Table of mean nearest-neighbour distance and ionisation energy for films that contain oxygen

Below are 16 films that contain oxygen with their mean nearest-neighbour distance and ionisation energy. The values come from PBEsol calculations run in Quantum ESPRESSO.

| crystal | crystal structure | film | mean nearest-neighbour distance (Å) | ionisation energy (eV) |
|---|---|---|---|---|
| Bi2O3(001) | Pccn | 5.6 Å | 2.114 | 6.51 |
| Ti4SeO7(100) | – | 12 Å, Se at the surface | 1.880 | 6.50 |
| TaNbO5(010) | Cm | 7.7 Å | 1.868 | 6.49 |
| Zn3SO2(110) | Cmc2_1 | 15.3 Å | 2.011 | 6.39 |
| TiSiO4(100) | Pmn2_1 | 8.4 Å | 1.731 | 6.22 |
| Al2GaInO6(10-10) | P-3m1 | 8.2 Å | 1.882 | 6.10 |
| AlAgO2(11-20) | P6_3/mmc | 5.8 Å | 1.869 | 5.36 |
| Na3PN2O6(010) | Imm2 | 15.7 Å | 1.610 | 5.23 |
| ZnSn2O3(100) | C2/m | 4.4 Å | 2.015 | 4.75 |
| InCuO2(11-20) | P6_3/mmc | 6.6 Å | 1.889 | 4.71 |
| CaMgO4(001) | P2_1/c | 5.2 Å | 1.722 | 4.69 |
| AlInCu2O4(010) | C2/m | 7.6 Å | 1.864 | 4.60 |
| Al3InO6(0001) | – | 9 Å, In at the surface | 1.837 | 4.52 |
| KSbO2(001) | C2/c | 11.5 Å | 2.146 | 4.47 |
| KY2AgO4(010) | C2/m | 8.6 Å | 2.175 | 4.32 |
| ZrO2(010) | P2_1/c | 5.2 Å | 1.973 | 3.83 |

Among these crystals, KY2AgO4(010) has the largest mean nearest-neighbour distance (2.175 Å) and Na3PN2O6(010) the smallest mean nearest-neighbour distance (1.610 Å). Between the mean nearest-neighbour distance and the ionisation energy, this table shows no clear connection. With 1.882 Å and 1.864 Å, Al2GaInO6(10-10) and AlInCu2O4(010) have almost equal mean nearest-neighbour distances. Their ionisation energies, 6.10 eV and 4.60 eV, are clearly apart.